**Calculated formation energy, volume per atom and density of states near the Fermi level of crystals that contain carbon**

For 8 crystals that contain carbon, the formation energy, volume per atom and density of states near the Fermi level were calculated with PBEsol, using GPAW, and are collected in the table. Values of mean atomic mass are taken from the formula and were not calculated.

| crystal | formation energy (eV/atom) | mean atomic mass (u) | volume per atom (Å³) | DOS within 0.2 eV of the Fermi level (states/eV per atom) |
|---|---|---|---|---|
| GePb3C2 (Imm2) | 1.130 | 119.7 | 22.1 | 0.16 |
| Ga2InTl3C3 (P-62m) | 0.823 | 100.4 | 18.8 | 0.25 |
| ZrC (R-3m) | 0.209 | 51.6 | 16.3 | 0.60 |
| SnC (Pnnm) | 0.795 | 65.4 | 16.1 | 0.10 |
| Si7C3 (Imm2) | 0.149 | 23.3 | 13.5 | 0.16 |
| GaCuC (half-Heusler) | 0.754 | 48.4 | 11.1 | 0.04 |
| TiTaNb2C4 (I-4m2) | −0.754 | 57.8 | 10.7 | 0.33 |
| W3MoC4 (Imm2) | −0.242 | 86.9 | 10.3 | 0.16 |

Crystals with a higher formation energy mostly have a larger volume per atom as well. An exception is seen for SnC and ZrC: SnC has the higher formation energy of the two (0.795 eV/atom against 0.209 eV/atom), yet its volume per atom is smaller (16.1 Å³ against 16.3 Å³). The highest formation energy in the table is found for GePb3C2 (1.130 eV/atom), the lowest for TiTaNb2C4 (−0.754 eV/atom).